## Comparing Young's modulus, density, Poisson's ratio and transverse speed of sound across crystals of space group P-3m1

Each row of the table is one of 8 crystals of space group P-3m1. The columns hold Young's modulus, density, Poisson's ratio and transverse speed of sound, and these were computed in UPET 0.3.1 with PET-OMAD-S.

```
crystal   Young's modulus (GPa)  density (g/cm³)  Poisson's ratio  transverse speed of sound (km/s)
NbGaTe2                      42            7.159           0.3343                             1.479
Ba3ZnCd2                     34            5.614           0.2548                             1.551
Ca3CdHg2                     53            6.746           0.2684                             1.758
Y3Ag2Ir                      93            8.712           0.3309                             2.001
Sc3NiPt2                    118            9.676           0.3457                             2.133
Sc3Ni2Pt                    124            7.747           0.3272                             2.457
HfNbAlN3                    372            9.280           0.2648                             3.981
Zr2VC3                      415            6.618           0.2166                             5.074
```

The highest Poisson's ratio in this set belongs to Sc3NiPt2, and the lowest Poisson's ratio belongs to Zr2VC3. Their values are 0.3457 and 0.2166. For most crystals here, the density and the Poisson's ratio change in the same direction. A higher density usually comes with a higher Poisson's ratio. HfNbAlN3 and NbGaTe2 go against this tendency. HfNbAlN3 has the higher density of the two (9.280 g/cm³ and 7.159 g/cm³), but its Poisson's ratio of 0.2648 is lower than that of NbGaTe2, which is 0.3343.